For each of 11 films with (010) faces, the table gives the ionisation energy and band gap as calculated with PBE+D3(BJ) in GPAW. All crystal structures were relaxed beforehand with PBEsol.

| crystal | crystal structure | film | ionisation energy (eV) | band gap (eV) |
|---|---|---|---|---|
| Ge2N2O(010) | Cmc2_1 | 11.6 Å | 6.61 | 1.94 |
| AlGaInSb3(010) | Imm2 | 8.9 Å | 4.61 | 0.62 |
| Si2GeN4(010) | P2_1/m | 5.9 Å | 6.17 | 1.69 |
| NaHO(010) | P2_1/m | 8.4 Å | 4.24 | 2.71 |
| Al3GaP4(010) | Cm | 5.8 Å | 5.65 | 1.24 |
| Al4AsP3(010) | Cm | 3.9 Å | 5.92 | 2.15 |
| AlIn4Sb3As2(010) | Cm | 4.5 Å | 4.82 | 1.40 |
| SiGeO4(010) | Cmmm | 9.2 Å | 7.50 | 2.07 |
| Li3AlGa2O6(010) | C2/m | 4.3 Å | 5.23 | 2.05 |
| GeSnO4(010) | Cmmm | 6.6 Å | 7.50 | 1.32 |
| MgSnO2(010) | P2_1/m | 5.3 Å | 4.44 | 1.52 |

At 2.71 eV, the band gap of NaHO(010) is the largest in the table. The band gap of AlGaInSb3(010), at 0.62 eV, is the smallest. Within this set of crystals, the ionisation energy cannot be read off from the band gap. The mean band gap is 1.30 eV for the 3 crystals that contain gallium and 1.85 eV for the remainder. SiGeO4(010) and Li3AlGa2O6(010) have nearly the same band gap (2.07 eV and 2.05 eV) but clearly different ionisation energies (7.50 eV and 5.23 eV).